This table holds the outward shift of the neighbours and maximum shift of a host atom for 14 point defects in crystals that contain silicon. None of it is measured: the numbers were computed with MACE-MPA-0, using MACE 0.3.16.

```
crystal     crystal structure                                                      defect  mean outward shift of neighbours (Å)  max. shift of a host atom (Å)
Si2CN4                   Aea2                                Si vacancy, cell of 27 atoms                                 0.243                           1.24
Si5Ge2Sn                  R3m           Sn-on-Si antisite (site 1 of 5), cell of 32 atoms                                 0.169                           0.24
SiGe4SnN8                 I-4         N vacancy (next to 2 Ge and 1 Si), cell of 27 atoms                                 0.076                           0.30
Ru4Si3Ge                   R3                         Ge-on-Si antisite, cell of 32 atoms                                 0.020                           0.06
Si3Ge3N8                   R3                  N vacancy (next to 3 Si), cell of 27 atoms                                 0.020                           0.16
CeCo2Si2               I4/mmm                                Ce vacancy, cell of 24 atoms                                 0.000                           0.04
ZrTaNb2Si8               C222                                Nb vacancy, cell of 35 atoms                                -0.037                           0.14
TiNbSiGe                   Cm                                Ti vacancy, cell of 31 atoms                                -0.046                           0.22
Co2PdPtSi4                 Pm  Co vacancy (next to 2 Co, 2 Pt and 6 Si), cell of 31 atoms                                -0.047                           0.26
Ge2SiN4                    Cc                   N vacancy (site 2 of 4), cell of 27 atoms                                -0.048                           0.15
Ti4Si7Ge                   C2                  Ti vacancy (site 3 of 3), cell of 23 atoms                                -0.061                           0.17
Si2C                     Imm2                 Si vacancy (next to 4 Si), cell of 29 atoms                                -0.115                           0.38
Si2GeSn3N8                 Pm           Ge-on-Sn antisite (site 3 of 3), cell of 28 atoms                                -0.156                           0.19
Si4Ge3C                 P-43m                                 C vacancy, cell of 31 atoms                                -0.231                           1.75
```

Of all the entries, the C vacancy in Si4Ge3C has the largest maximum shift of a host atom, at 1.75 Å, and the Ce vacancy in CeCo2Si2 has the smallest, at 0.04 Å. Do not look for a trend between the maximum shift of a host atom and the outward shift of the neighbours here, because the table does not show one.